Calculations with PBE in VASP were carried out for 14 crystals of space group P4/mmm that contain bromine, and the resulting density of states near the Fermi level, band gap and volume per atom are collected in the table. Calculations of this kind do not show whether all of these crystals can actually be made, and some of them exist only on paper.

```
crystal	DOS within 0.2 eV of the Fermi level (states/eV per atom)	band gap (eV)	volume per atom (Å³)
CsHgIBr2	0.165	0.00	39.474
Rb2CdSnBr6	0.009	0.00	37.647
K2HgSnBr6	0.102	0.00	37.556
Cs2AlCuBr6	0.118	0.00	31.981
NaSnHBr2	0.173	0.00	28.279
Sr2AgCBr	0.305	0.00	25.751
Sc2PBr3	0.363	0.00	25.677
Sr2LiCBr	0.229	0.00	25.267
MgCuBiBr	0.559	0.00	24.822
Sr2CuCBr	0.303	0.00	23.479
MgCuSbBr	0.610	0.00	23.431
MgCuAsBr	0.605	0.00	20.134
MgCuPBr	0.623	0.00	18.870
VBrO2	0.236	0.00	16.995
```

A higher density of states near the Fermi level mostly goes together with a smaller volume per atom in this table. A counterexample is given by MgCuBiBr and VBrO2. Although MgCuBiBr has the higher density of states near the Fermi level (0.559 states/eV per atom against 0.236 states/eV per atom), a larger volume per atom is obtained for it (24.822 Å³ against 16.995 Å³). The largest volume per atom in the table is found for CsHgIBr2 (39.474 Å³), and the smallest volume per atom for VBrO2 (16.995 Å³).